The values in this table are calculated outward shift of the neighbours and maximum shift of a host atom for 18 point defects in crystals that contain aluminium, obtained with PBE as implemented in Quantum ESPRESSO.

| crystal | crystal structure | defect | mean outward shift of neighbours (Å) | max. shift of a host atom (Å) |
|---|---|---|---|---|
| Al2InN3 | Cm | In vacancy (site 2 of 2), cell of 35 atoms | 0.107 | 0.18 |
| AlGa3In2N6 | Cm | Al-on-Ga antisite (site 2 of 3), cell of 36 atoms | -0.053 | 0.06 |
| Y2Sc2AlN5 | Cm | N vacancy (next to 2 Al, 3 Sc and 1 Y), cell of 29 atoms | 0.095 | 0.14 |
| AlIr | CsCl type | Al-on-Ir antisite, cell of 32 atoms | 0.045 | 0.05 |
| Al2PN | P3m1 | N-on-P antisite, cell of 72 atoms | -0.302 | 0.36 |
| Ti2NbAl5 | Pmm2 | Nb-on-Al antisite (site 2 of 5), −3% biaxial strain in the (100) plane, cell of 32 atoms | -0.003 | 0.07 |
| AlAs | zinc blende | As vacancy, cell of 53 atoms | -0.196 | 0.20 |
| AlP | zinc blende | P vacancy, cell of 53 atoms | -0.152 | 0.15 |
| NbAlRu2 | Heusler | Ru-on-Al antisite, cell of 32 atoms | 0.037 | 0.04 |
| AlSb | zinc blende | Sb-on-Al antisite, cell of 32 atoms | 0.270 | 0.27 |
| Al3InN4 | Pm-3m | N vacancy (next to 6 Al), cell of 31 atoms | 0.049 | 0.05 |
| Ti3NbAl2C2 | P3m1 | Ti vacancy (site 2 of 3), cell of 31 atoms | 0.084 | 0.08 |
| AlN | P6_3/mmc | N vacancy, cell of 31 atoms | -0.014 | 0.11 |
| Al2Ga4PN5 | P3m1 | N vacancy (site 5 of 5), cell of 35 atoms | -0.019 | 0.30 |
| Al6NiRh2Ru3 | Immm | Al-on-Ru antisite (8-fold site), cell of 24 atoms | 0.114 | 0.13 |
| Al4CuRu | R-3m | Cu-on-Ru antisite, cell of 24 atoms | 0.026 | 0.04 |
| Al3Ga2InN6 | P3m1 | Al vacancy (site 2 of 3), cell of 35 atoms | 0.357 | 0.39 |
| AlIn3N4 | R3m | Al-on-In antisite (site 3 of 3), cell of 32 atoms | -0.197 | 0.23 |

The outward shift of the neighbours is largest for the Al vacancy in Al3Ga2InN6 (0.357 Å) and smallest for the N-on-P antisite in Al2PN (-0.302 Å). Here the outward shift of the neighbours shows no consistent relation to the maximum shift of a host atom. Of the crystals, 3 contain phosphorus. Their mean outward shift of the neighbours is -0.158 Å, compared with 0.048 Å for the remainder.